The following table reports calculated values of the Debye temperature, maximum zone-centre phonon frequency without LO shift, volume per atom and elastic constant C13 for 9 crystals that contain antimony, obtained at the PET-OMAD-S level in UPET.

\begin{tabular}{lrrrrr}
\hline
crystal & structure & elastic Debye temperature (K) & max. phonon at Γ, no LO shift (cm⁻¹) & volume per atom (Å³) & C13 (GPa) \\
\hline
InB4Sb5 & R3m & 231 & 610.34 & 20.56 & 45.5 \\
AlGa2In2Sb5 & R3m & 218 & 308.78 & 31.04 & 23.9 \\
Mo6SbSe8 & R-3 & 265 & 304.09 & 20.02 & 47.5 \\
AlIn6Sb7 & I-4m2 & 203 & 300.13 & 33.77 & 36.5 \\
CuSbS2 & R-3m & 251 & 266.80 & 18.01 & 71.4 \\
K3Cu3Sb2 & R-3m & 172 & 250.26 & 27.01 & 13.6 \\
Ga4In3Sb2As5 & R3m & 241 & 249.02 & 26.76 & 30.3 \\
Ga3SbAs2 & I-4m2 & 284 & 245.05 & 24.57 & 42.0 \\
In5Sb2As3 & I-4m2 & 207 & 207.84 & 30.71 & 38.6 \\
\hline
\end{tabular}

At one end of the range of elastic constants C13 stands CuSbS2 with 71.4 GPa, at the other K3Cu3Sb2 with 13.6 GPa. On the whole, the elastic constant C13 and the volume per atom move in opposite directions: where the elastic constant C13 is higher, the volume per atom is usually smaller. One pair that goes against it is AlIn6Sb7 and K3Cu3Sb2. Although AlIn6Sb7 has the higher elastic constant C13, 36.5 GPa compared with 13.6 GPa, its volume per atom of 33.77 Å³ is larger than the 27.01 Å³ of K3Cu3Sb2.